The table below covers 7 point defects in crystals that contain cobalt. Its columns give the maximum atomic spin moment and density of states near the Fermi level. None of these values was measured. They come from LDA (VWN) calculations in FLEUR MaX-R8.1. The structures used here come from an earlier relaxation with PBEsol.

```
crystal       crystal structure    defect  max. spin moment of an atom (μB)  DOS within 0.4 eV of the Fermi level (states/eV per atom)
Co3NiSi4                 P4/mmm  16.7% Fe                             0.819                                                        0.7
MnCoSn2                 Heusler    25% Pb                             2.911                                                        1.1
Co5Ru2Si2Ge2               P3m1    20% Al                             0.963                                                        0.9
Fe3Co                    P4/mmm    25% Mn                             2.339                                                        1.0
Co2Pt3Ir                  P-3m1  16.7% Pd                             1.866                                                        1.3
Co3Rh3Ru2                  P3m1  16.7% Zn                             1.720                                                        1.2
CoNiPt2                    Cmmm    25% Fe                             2.930                                                        1.3
```

- In most cases a higher density of states near the Fermi level goes with a larger maximum atomic spin moment.
- Compare Co2Pt3Ir with 16.7% Pd with MnCoSn2 with 25% Pb. The density of states near the Fermi level is 1.3 states/eV per atom for Co2Pt3Ir with 16.7% Pd and 1.1 states/eV per atom for MnCoSn2 with 25% Pb. By the tendency, you would expect the opposite of what we find: the maximum atomic spin moment of Co2Pt3Ir with 16.7% Pd is smaller, 1.866 μB against 2.911 μB.
- The maximum atomic spin moment spans a range from 0.819 μB for Co3NiSi4 with 16.7% Fe to 2.930 μB for CoNiPt2 with 25% Fe.